Calculations with MACE-MPA-0 in MACE were carried out for 7 crystals of space group P2_1 that contain iridium, and the resulting lattice parameter c and lattice parameter b are tabulated below.

| crystal | c (Å) | b (Å) |
|---|---|---|
| RhIrSb2Se2 | 6.252 | 6.255 |
| IrMoGe2 | 4.921 | 4.959 |
| CoIrGe2 | 4.834 | 4.775 |
| Al2CoIr | 4.743 | 4.769 |
| CoIrSiGe | 4.729 | 4.647 |
| IrRuSi2 | 4.726 | 4.702 |
| CoIrSi2 | 4.623 | 4.588 |

A tendency is seen for the lattice parameter c to be larger in crystals whose lattice parameter b is larger. IrRuSi2 does not follow this tendency. Compared with CoIrSiGe, it has the larger lattice parameter b (4.702 Å against 4.647 Å), but the smaller lattice parameter c (4.726 Å against 4.729 Å).

The mean lattice parameter b is 4.695 Å for the 4 crystals that contain cobalt and 5.305 Å for all others in the table. RhIrSb2Se2 has the largest lattice parameter b of the table, 6.255 Å, and CoIrSi2 the smallest, 4.588 Å.